### Calculated maximum atomic spin moments for crystals that contain phosphorus

I ran r2SCAN calculations in VASP for 11 crystals that contain phosphorus. The table gives their maximum atomic spin moments. The structures were not relaxed with the method used here. That step was done with PBEsol. The mean atomic mass column comes straight from the formula, not from any calculation.

| crystal | structure | max. spin moment of an atom (μB) | mean atomic mass (u) |
|---|---|---|---|
| MnP | Pnma | 1.72 | 43.0 |
| NiP2O6 | P-31m | 1.73 | 24.1 |
| GaFe3P | Pm-3m | 2.21 | 53.6 |
| CaMn2P2 | P-3m1 | 2.46 | 42.4 |
| Sr2Fe4P3Br3 | Amm2 | 2.84 | 60.9 |
| Ba2Fe4P3Br3 | Amm2 | 2.89 | 69.2 |
| MnCuP | P-62m | 2.89 | 49.8 |
| MnCrAsP | P3m1 | 2.92 | 53.2 |
| MnCrSbP | P3m1 | 2.97 | 64.9 |
| MnCrBiP | P3m1 | 3.09 | 86.7 |
| Cr5P4I4 | P3m1 | 3.10 | 68.6 |

- Crystals with a larger maximum atomic spin moment mostly have a higher mean atomic mass as well. It is a tendency, not a strict rule.
- Against this, MnCuP has a larger maximum atomic spin moment than GaFe3P (2.89 μB against 2.21 μB). Its mean atomic mass, 49.8 u, is lower than that of GaFe3P, 53.6 u.
- MnCrAsP and Sr2Fe4P3Br3 also go against the tendency. With 2.92 μB against 2.84 μB, MnCrAsP has the larger maximum atomic spin moment. Its mean atomic mass of 53.2 u is still lower than the 60.9 u of Sr2Fe4P3Br3.
- For the 4 crystals that contain chromium, I get a mean maximum atomic spin moment of 3.02 μB. The remaining ones give 2.39 μB.